### Table of density and lattice parameter a for crystals with the rock-salt structure that contain copper

Here are density and lattice parameter a for 10 crystals with the rock-salt structure that contain copper. The calculations used PBE and were carried out in VASP. The mean atomic mass follows directly from the formula of each crystal.

```
crystal,density (g/cm³),a (Å),mean atomic mass (u)
CuO,6.91,4.25,40
CuRu,9.23,4.91,82
AlCu,4.65,5.06,45
GaCu,6.69,5.10,67
CuAu,12.54,5.17,130
ZrCu,6.62,5.37,77
CuI,6.68,5.74,95
NaCu,2.92,5.82,43
BaCu,4.55,6.64,100
RbCu,2.68,7.17,75
```

The lattice parameter a ranges from 4.25 Å for CuO to 7.17 Å for RbCu. Where the density is higher, the lattice parameter a is usually smaller. CuAu and CuO run against this tendency. The density of CuAu is higher, at 12.54 g/cm³ against 6.91 g/cm³. Yet its lattice parameter a is larger, at 5.17 Å against 4.25 Å.